**Table of ionisation energy and band gap for sheets that contain selenium**

This table holds ionisation energy and band gap for 7 sheets that contain selenium. The values come from r2SCAN+rVV10 calculations in VASP 6.6.1. Structure relaxation was done separately, with PBE+D3(BJ).

\begin{tabular}{lrrr}
\hline
crystal & form & ionisation energy (eV) & band gap (eV) \\
\hline
As2Se3 & 3 layers & 5.19 & 0.5 \\
ZrHfSe4 & 2 layers & 5.81 & 0.6 \\
HfSe2 & 3 layers & 5.79 & 0.7 \\
Bi2Se2S & parallel, Se over Bi & 5.88 & 0.9 \\
PtSe2 & parallel, Se over Se & 5.60 & 1.0 \\
MoSe2 & turned 180°, Se over a hollow & 5.30 & 1.3 \\
WSe2 & turned 180°, Se over Se & 5.32 & 1.6 \\
\hline
\end{tabular}

There is no evident relation between ionisation energy and band gap in these data. The band gap ranges from 0.5 eV for As2Se3 to 1.6 eV for WSe2.